Results for point defects in crystals that contain aluminium: distance to the site's neighbours and maximum gap near the Fermi level

Calculated values of distance to the site's neighbours and maximum gap near the Fermi level for 9 point defects in crystals that contain aluminium are given below. All runs used PBE in GPAW 26.7.0.

```
crystal    crystal structure                                                                defect  mean distance to neighbours (Å)  max. gap near the Fermi level (eV)
Al2AsP                  P3m1  Ge-doped, +1.2% biaxial strain in the (0001) plane, cell of 36 atoms                           2.4768                               1.606
Al3As2P                 Imm2                                            Cd-doped, cell of 30 atoms                           2.5960                               1.470
Al2CdTe4                 I-4                                            Sn-doped, cell of 35 atoms                           2.9391                               0.943
GaAlAs2                P-4m2                                            Ge-doped, cell of 32 atoms                           2.4672                               0.739
Al2Ga3As5               Imm2                                            Si-doped, cell of 30 atoms                           2.4412                               0.618
AlIn2AsP2               P3m1                                             S-doped, cell of 24 atoms                           2.6008                               0.609
AlInAsP                 P3m1                                            Si-doped, cell of 36 atoms                           2.5124                               0.557
AlGaH6                  Imma                                            Sn-doped, cell of 32 atoms                           1.8954                               0.502
AlGa2As3                P3m1                                            Mg-doped, cell of 36 atoms                           2.5836                               0.355
```

At the top of the range for maximum gap near the Fermi level stood Ge-doped Al2AsP with 1.606 eV, and at the bottom stood Mg-doped AlGa2As3 with 0.355 eV. Across these crystals, the maximum gap near the Fermi level showed no clear dependence on the distance to the site's neighbours. Ge-doped Al2AsP and Si-doped AlInAsP had nearly the same distance to the site's neighbours (2.4768 Å and 2.5124 Å) but clearly different values of maximum gap near the Fermi level (1.606 eV and 0.557 eV).